### Calculated density of states near the Fermi level, maximum atomic spin moment and Fermi velocity of crystals of space group I4/mmm

Consider the 14 crystals of space group I4/mmm in the table below, whose density of states near the Fermi level, maximum atomic spin moment and Fermi velocity have been obtained from PBE calculations run in SIESTA. The calculations were done on structures relaxed beforehand with a separate method, PBEsol.

| crystal | DOS within 0.2 eV of the Fermi level (states/eV per atom) | max. spin moment of an atom (μB) | mean Fermi velocity (×10⁵ m/s) |
|---|---|---|---|
| FePt2 | 0.665 | 2.98 | 5.47 |
| MnGaNi2 | 0.425 | 3.16 | 4.82 |
| Fe2NiPt | 0.585 | 2.74 | 4.60 |
| CoCu2 | 0.773 | 1.60 | 3.72 |
| Co | 1.233 | 1.69 | 3.61 |
| Fe2Pd | 0.803 | 2.76 | 3.54 |
| Fe2Pt | 0.886 | 2.76 | 3.40 |
| TiAg3 | 0.744 | 0.55 | 3.06 |
| Fe2CoNi | 0.966 | 2.56 | 3.05 |
| Mn3Sn | 0.573 | 3.03 | 2.73 |
| Ni2Pd | 1.602 | 0.73 | 2.61 |
| Fe2Co | 1.507 | 2.15 | 2.61 |
| Ni2Cu | 1.396 | 0.47 | 2.26 |
| CoCu3 | 1.177 | 1.40 | 1.91 |

As a rule, though not without exceptions, a higher density of states near the Fermi level goes together with a smaller maximum atomic spin moment in this table. A case that runs against it is Fe2Co, whose density of states near the Fermi level of 1.507 states/eV per atom exceeds the 0.744 states/eV per atom of TiAg3, while its maximum atomic spin moment of 2.15 μB is larger than the value for TiAg3, 0.55 μB. The maximum atomic spin moment is largest for MnGaNi2, at 3.16 μB, and smallest for Ni2Cu, at 0.47 μB.